Here is what I got for 7 point defects in crystals that contain tantalum. The table lists their density of states near the Fermi level, change in volume per atom, distance to the site's neighbours and substitution energy, all calculated with r2SCAN+D3(BJ)-ATM in the unnamed code.

| crystal | crystal structure | defect | DOS within 0.4 eV of the Fermi level (states/eV per atom) | change in volume (%) | mean distance to neighbours (Å) | substitution energy (eV) |
|---|---|---|---|---|---|---|
| TaSiC2 | P3m1 | N-doped, cell of 48 atoms | 0.1 | -0.46 | 1.96 | -1.09 |
| TaMoTeS3 | P3m1 | In-doped, cell of 24 atoms | 0.2 | 2.65 | 2.60 | 3.59 |
| TaW2Si6 | C2/m | V-doped, cell of 45 atoms | 0.2 | -0.86 | 2.59 | -0.01 |
| HfTaC2 | R-3m | Cl-doped, cell of 28 atoms | 0.2 | 3.41 | 2.53 | 2.09 |
| TiTaCN | R3m | Sb-doped, cell of 28 atoms | 0.3 | 1.78 | 2.22 | 6.37 |
| TaW2Mo2N5 | P3m1 | C-doped, cell of 40 atoms | 0.4 | 0.06 | 2.17 | -0.28 |
| Ta4Ru3W | I4/mmm | Nb-doped, cell of 32 atoms | 0.8 | 0.02 | 2.76 | 0.23 |

The change in volume per atom ranges from -0.86 % for V-doped TaW2Si6 up to 3.41 % for Cl-doped HfTaC2. I see a tendency for a higher substitution energy to come with a larger change in volume per atom, with a few entries that don't follow it. I'd point to Sb-doped TiTaCN and Cl-doped HfTaC2 as one exception. The substitution energy is 6.37 eV for Sb-doped TiTaCN and 2.09 eV for Cl-doped HfTaC2, while the change in volume per atom is 1.78 % for Sb-doped TiTaCN and 3.41 % for Cl-doped HfTaC2, so the change in volume per atom of Sb-doped TiTaCN is smaller despite its higher substitution energy. Averaged over the 3 crystals that contain tungsten, the change in volume per atom is -0.26 %. For the rest it is 1.84 %.